Calculated shear modulus and density of crystals of space group P4/mmm

We calculate the shear modulus and density of 14 crystals of space group P4/mmm with LDA, using CP2K, and collect the values in the table below. The mean atomic mass is given by the formula and is not a calculated result.

```
crystal   shear modulus (GPa)  density (g/cm³)  mean atomic mass (u)
TiVCN                   224.0              5.8                  31.2
ScAlN2                  187.4              4.3                  25.0
YScN2                   148.9              5.4                  40.5
ScGaN2                  147.3              5.8                  35.7
YInN2                   112.0              7.3                  57.9
Al3Cu                    53.9              4.2                  36.1
GeSnS2                   37.8              5.1                  63.9
PbSnS2                   36.3              6.8                  97.5
Ca2TeSe                  33.0              4.3                  71.7
LaSn2Pb                  28.9              9.0                 145.9
HgGeTeSe                 28.9              8.3                 119.9
LaSnPb2                  27.2             10.1                 168.0
LaSc2S4I                 14.8              3.5                  60.5
Tl2BiSb                  14.2             10.7                 184.9
```

The shear modulus is highest for TiVCN, at 224.0 GPa, and lowest for Tl2BiSb, at 14.2 GPa. The mean atomic mass and the shear modulus largely run against each other: a higher mean atomic mass usually comes with a lower shear modulus. The tendency does not hold for PbSnS2 and LaSc2S4I. With 97.5 u against 60.5 u, PbSnS2 has the higher mean atomic mass, yet its shear modulus is higher: 36.3 GPa against 14.8 GPa. The mean atomic mass hardly separates ScGaN2 (35.7 u) from Al3Cu (36.1 u), yet their shear modulus does: 147.3 GPa against 53.9 GPa.